The values in the following table are the band gaps of 11 crystals of two elements. I obtained them from rSCAN calculations carried out in VASP 6.6.1. Before these calculations I relaxed the crystal structures with a different method, rev-vdW-DF2. Unlike the other columns, the mean atomic mass comes from the formula and not from any calculation.

```
crystal  structure  mean atomic mass (u)  band gap (eV)
CrTe2        P-3m1                   102          0.000
TiS2      P6_3/mmc                    37          0.000
CrTe2         Pa-3                   102          0.000
BP        P6_3/mmc                    21          0.000
BAs       P6_3/mmc                    43          0.000
MoTe2     P6_3/mmc                   117          0.810
MoSe2     P6_3/mmc                    85          0.958
MoS2      P6_3/mmc                    53          0.983
GeI2     CdI2 type                   109          2.204
BN        P6_3/mmc                    12          4.057
MgCl2    CdI2 type                    32          6.252
```

I find no clear connection between mean atomic mass and band gap among these crystals.